## Point defects in crystals that contain aluminium: outward shift of the neighbours and defect formation energy

Here we collect 13 point defects in crystals that contain aluminium together with their outward shift of the neighbours and defect formation energy. Every value was calculated with PBEsol, using VASP.

```
crystal,crystal structure,defect,mean outward shift of neighbours (Å),defect formation energy (eV)
LaYAl2O6,R32,"Y vacancy, cell of 39 atoms",0.24,12.1
GaAlN2,Pm,"Ga vacancy (site 4 of 4), cell of 31 atoms",0.18,7.6
Al2SiO5,Pnma,"O vacancy (next to 1 Al and 1 Si), cell of 31 atoms",-0.28,5.6
Al4As3P,Pmm2,"P vacancy, cell of 31 atoms",-0.23,4.1
AlGa6InN8,P-42m,"N vacancy (next to 1 Al and 3 Ga), cell of 31 atoms",-0.03,4.1
Al3In2As5,Imm2,"As vacancy (next to 4 Al), cell of 29 atoms",-0.17,3.9
Al3As2P,Cc,"As vacancy (site 1 of 2), cell of 35 atoms",-0.23,3.9
ScAlAg2,Heusler,"Al vacancy, cell of 31 atoms",0.00,2.4
Al2Ni,P-3m1,"Al vacancy, cell of 26 atoms",0.02,1.4
Al3CuIrMo3,P3m1,"Cu-on-Al antisite (next to 3 Al, 3 Cu, 1 Ir and 4 Mo), cell of 32 atoms",-0.03,0.8
ScAl3O6,P-3m1,"Sc-on-Al antisite (5-fold site), cell of 40 atoms",0.12,-0.1
Ti4Nb3Al9,P4/mmm,"Ti-on-Nb antisite (site 1 of 2), cell of 32 atoms",-0.01,-0.3
Al2SnPbO6,R3,"Al-on-Pb antisite, cell of 40 atoms",-0.35,-2.4
```

If we sort the crystals by outward shift of the neighbours, their defect formation energy follows no clear pattern. The defect formation energy is highest for the Y vacancy in LaYAl2O6, at 12.1 eV, and lowest for the Al-on-Pb antisite in Al2SnPbO6, at −2.4 eV.